Calculated electron affinity, ionisation energy and surface energy of films that contain phosphorus

The table below lists the electron affinity, ionisation energy and surface energy of 9 films that contain phosphorus. All values were calculated with PBEsol in Quantum ESPRESSO.

```
crystal,crystal structure,film,electron affinity (eV),ionisation energy (eV),surface energy (J/m²)
In2AsP(110),I-42d,8.5 Å,4.0,5.066,0.60
AlGa3As3P(010),Cm,7.9 Å,4.2,5.161,0.74
In2PN(100),Pmn2_1,5.7 Å,4.5,5.134,0.88
GaAlP2(11-20),P3m1,5.8 Å,4.6,5.737,0.91
GaIn2As2P(11-20),P3m1,6.2 Å,4.7,5.043,0.65
GaIn4As4P(010),Imm2,6.3 Å,4.7,4.848,0.63
Ga2In3AsP4(010),Imm2,6.1 Å,4.9,4.947,0.76
Al3Ga2As3P2(11-20),R3m,5.9 Å,5.1,5.367,0.87
BeSiP2(11-20),R3m,9.0 Å,5.3,5.336,1.07
```

The surface energy is highest for BeSiP2(11-20) (1.07 J/m²) and lowest for In2AsP(110) (0.60 J/m²). Crystals with a higher surface energy mostly have a higher ionisation energy as well, though this is a tendency and not a strict rule. Compare Ga2In3AsP4(010) with In2AsP(110). Although Ga2In3AsP4(010) has the higher surface energy (0.76 J/m² versus 0.60 J/m²), its ionisation energy of 4.947 eV is lower than the 5.066 eV of In2AsP(110).